Calculated values, rev-vdW-DF2 in VASP: formation energy and maximum zone-centre phonon frequency without LO shift for 15 crystals of space group P4mm, one row per crystal.

```
crystal	formation energy (eV/atom)	max. phonon at Γ, no LO shift (cm⁻¹)
LiPO2	-1.493	587
CdPbO2	-1.029	464
MgSn3O4	-1.690	625
ZnSnSe2	-0.246	190
LiSbO2	-1.658	525
MgSnSe2	-0.598	282
ZnSnTe2	-0.037	162
SnPbO2	-1.363	425
ZnSnO2	-1.270	520
MgSnO2	-1.968	599
MgGeO3	-2.051	741
LiBiO2	-1.578	470
GeSnS2	-0.323	204
BeSnS2	-0.367	284
MgSnS2	-0.804	366
```

Of all rows, MgGeO3 shows the highest maximum zone-centre phonon frequency without LO shift, at 741 cm⁻¹. The lowest maximum zone-centre phonon frequency without LO shift belongs to ZnSnTe2, at 162 cm⁻¹. Crystals with a higher maximum zone-centre phonon frequency without LO shift mostly have a lower formation energy, though not in every case. Compare LiPO2 and LiSbO2. The maximum zone-centre phonon frequency without LO shift of LiPO2 is higher (587 cm⁻¹ against 525 cm⁻¹), and still its formation energy is higher (−1.493 eV/atom against −1.658 eV/atom).